Data brief on crystals of space group P2/m: lattice parameter b and bulk modulus

For 13 crystals of space group P2/m, I give the lattice parameter b and bulk modulus below. These are calculated values, obtained with PBE+D3(BJ) as implemented in GPAW. The mean atomic mass needs no calculation. It is fixed by the formula.

| crystal | b (Å) | mean atomic mass (u) | bulk modulus (GPa) |
|---|---|---|---|
| CdPbI4 | 4.3576 | 137.87 | 15 |
| HfPtSe4 | 3.7426 | 114.91 | 39 |
| ScAgI4 | 4.1435 | 110.07 | 17 |
| ZrPtSe4 | 3.7549 | 100.36 | 41 |
| HfSeS | 3.6616 | 96.51 | 38 |
| HfPtS4 | 3.5958 | 83.64 | 42 |
| ScAgBr4 | 3.8909 | 78.74 | 17 |
| SnSeS | 3.7518 | 76.58 | 35 |
| PtSnS4 | 3.6303 | 73.67 | 46 |
| ZrPtS4 | 3.6091 | 69.09 | 42 |
| GeSnSe2S2 | 3.6326 | 68.90 | 39 |
| ZrSeS | 3.6819 | 67.42 | 39 |
| TiPtS4 | 3.4835 | 61.86 | 46 |

Mean bulk modulus: 41 GPa for the 8 crystals that contain sulfur, 26 GPa for all others. I see a tendency for a higher bulk modulus to go with a smaller lattice parameter b. It is not without exceptions. I note an exception in ZrPtSe4 and HfSeS. The bulk modulus is 41 GPa for ZrPtSe4 and 38 GPa for HfSeS, and the lattice parameter b is 3.7549 Å and 3.6616 Å, so the lattice parameter b of ZrPtSe4 is larger. Likewise, PtSnS4 and HfPtS4 do not follow the pattern. The higher bulk modulus belongs to PtSnS4 (46 GPa vs. 42 GPa for HfPtS4), while the lattice parameter b of PtSnS4, 3.6303 Å, is larger than that of HfPtS4, 3.5958 Å.